For 7 crystals that contain arsenic, the table gives the Debye temperature, formation energy and Young's modulus as calculated in VASP at the PBEsol+D3(BJ) level.

| crystal | elastic Debye temperature (K) | formation energy (eV/atom) | Young's modulus (GPa) |
|---|---|---|---|
| Al4As3P (Amm2) | 409 | -0.39 | 105.3 |
| In4SbAs3 (P-43m) | 218 | -0.07 | 61.4 |
| Ga4SbAs3 (P-43m) | 312 | -0.19 | 101.6 |
| Al4SbAs3 (P-43m) | 349 | -0.25 | 92.9 |
| MgGeAsP (I2_12_12_1) | 315 | -0.22 | 70.3 |
| Al4AsP3 (P-43m) | 482 | -0.47 | 113.3 |
| Al4As3P (P-43m) | 409 | -0.40 | 105.3 |

The Young's modulus ranges from 61.4 GPa for In4SbAs3 to 113.3 GPa for Al4AsP3. The Debye temperature and the Young's modulus tend to rise together: a higher Debye temperature usually comes with a higher Young's modulus. Al4SbAs3 and Ga4SbAs3 go against this tendency. Al4SbAs3 has the higher Debye temperature (349 K against 312 K), yet its Young's modulus is lower: 92.9 GPa against 101.6 GPa. In the series Al4SbAs3 92.9 GPa, Ga4SbAs3 101.6 GPa, In4SbAs3 61.4 GPa, one element moves down its group, but the Young's modulus does not change in one direction throughout. The Debye temperature hardly separates Ga4SbAs3 (312 K) from MgGeAsP (315 K). Their Young's moduli, 101.6 GPa and 70.3 GPa, are clearly apart. Averaged over the 4 crystals that contain aluminium, the Young's modulus is 104.2 GPa. For the rest it is 77.8 GPa.